**Elastic constant C33 and mean nearest-neighbour distance in crystals that contain nitrogen**

The elastic constant C33 and mean nearest-neighbour distance shown here were calculated for 9 crystals that contain nitrogen with SevenNet at the SevenNet-0 level.

```
crystal	structure	C33 (GPa)	mean nearest-neighbour distance (Å)
Fe2Rh2N	P4/mmm	521	2.0973
AlB4As4N	R3m	219	1.9513
ScAlB2N4	P3m1	518	1.6729
Zr2HfCN2	I4mm	478	2.2924
CsKBrNO8	I-4m2	25	1.7618
HfWN2	P-3m1	759	2.2090
TaNbN2	P-6	518	2.0921
Zr2SeN	P4/mmm	332	2.5175
Hf2Nb2CrN5	R3m	283	2.1847
```

HfWN2 has the highest elastic constant C33 in the table (759 GPa), and CsKBrNO8 has the lowest elastic constant C33 (25 GPa). No consistent trend connects the elastic constants C33 to the mean nearest-neighbour distances in this set. The mean nearest-neighbour distance hardly separates HfWN2 (2.2090 Å) from Hf2Nb2CrN5 (2.1847 Å), while the elastic constant C33 does, with 759 GPa against 283 GPa.